Calculated volume per atom and formation energy are given for 9 crystals of two elements. The calculations were done with vdW-DF3-opt1 in Quantum ESPRESSO.

```
crystal               volume per atom (Å³)  formation energy (eV/atom)
TaV2 (cubic Laves)                  14.636                      -0.101
TaPd (R-3m)                         16.173                      -0.155
ZnSe (P6_222)                       20.319                      -0.526
HgSe (wurtzite)                     29.414                      -0.134
HgSe (zinc blende)                  29.377                      -0.141
Cu7Ge (Fm-3m)                       11.762                       0.002
Al7Ag (Fm-3m)                       16.376                      -0.004
Pd2Si (antifluorite)                15.333                      -0.598
MoSi2 (P6_222)                      13.491                      -0.459
```

The formation energy and the volume per atom are not related in any clear way here. The volume per atom ranges from 11.762 Å³ for Cu7Ge to 29.414 Å³ for HgSe (wurtzite).